### Crystals of space group R3m compared by elastic constant C12 and minimum optical phonon frequency

The table lists elastic constant C12 and minimum optical phonon frequency for 10 crystals of space group R3m, all calculated with PET-OMat-S+D3(BJ) in UPET.

| crystal | C12 (GPa) | min. optical phonon at Γ (cm⁻¹) |
|---|---|---|
| CdPbTe2 | 11 | 19 |
| BiAsTe2Se | 19 | 44 |
| BiSbSe3 | 25 | 48 |
| Ga4In3Sb7 | 29 | 20 |
| ScAsTeSe2 | 29 | 54 |
| Al2SbAs | 39 | 53 |
| ZnCdBrN | 62 | 37 |
| ScInN2 | 104 | 103 |
| Sc2AlIn2N5 | 125 | 92 |
| Sc4Al2GaN7 | 131 | 86 |

Of the crystals in the table, Sc4Al2GaN7 has the highest elastic constant C12, 131 GPa, and CdPbTe2 the lowest elastic constant C12, 11 GPa. On the whole, the crystals with a higher minimum optical phonon frequency are also those with a higher elastic constant C12, with some exceptions. ScAsTeSe2 runs against this: its minimum optical phonon frequency is higher than that of ZnCdBrN (54 cm⁻¹ against 37 cm⁻¹), yet its elastic constant C12, 29 GPa, is lower than the 62 GPa of ZnCdBrN. Comparing BiAsTe2Se with Ga4In3Sb7 gives a further exception: the minimum optical phonon frequency is higher for BiAsTe2Se (44 cm⁻¹) than for Ga4In3Sb7 (20 cm⁻¹), but the elastic constant C12 is lower for BiAsTe2Se (19 GPa) than for Ga4In3Sb7 (29 GPa).